## On the distance to the site's neighbours, change in volume per atom and maximum gap near the Fermi level of cadmium-doped crystals

For 8 cadmium-doped crystals, the table gives the distance to the site's neighbours, change in volume per atom and maximum gap near the Fermi level as calculated with r2SCAN+rVV10 in the unnamed code.

```
crystal,crystal structure,defect,mean distance to neighbours (Å),change in volume (%),max. gap near the Fermi level (eV)
LiAuF6,R-3,"Cd-doped, cell of 32 atoms",2.05,0.487,1.445
ZnO,zinc blende,"Cd-doped, cell of 32 atoms",2.16,1.980,0.964
BP,zinc blende,"Cd-doped, cell of 54 atoms",2.30,3.301,0.759
Ga2In5As5P2,R3m,"Cd-doped, cell of 56 atoms",2.56,-0.121,0.285
Cu2ZnSnSe4,I-4,"Cd-doped, cell of 32 atoms",2.61,-0.367,0.342
ZrS2,CdI2 type,"Cd-doped, cell of 27 atoms",2.68,-2.732,1.183
Mg2AlAgTe4,I-42m,"Cd-doped, cell of 40 atoms",2.80,0.812,2.219
ZnTe,P6_422,"Cd-doped, cell of 24 atoms",2.82,1.667,0.987
```

Of the crystals in the table, Cd-doped ZnTe has the largest distance to the site's neighbours, 2.82 Å, and Cd-doped LiAuF6 the smallest distance to the site's neighbours, 2.05 Å. The change in volume per atom does not follow the distance to the site's neighbours in any recognisable way within this table.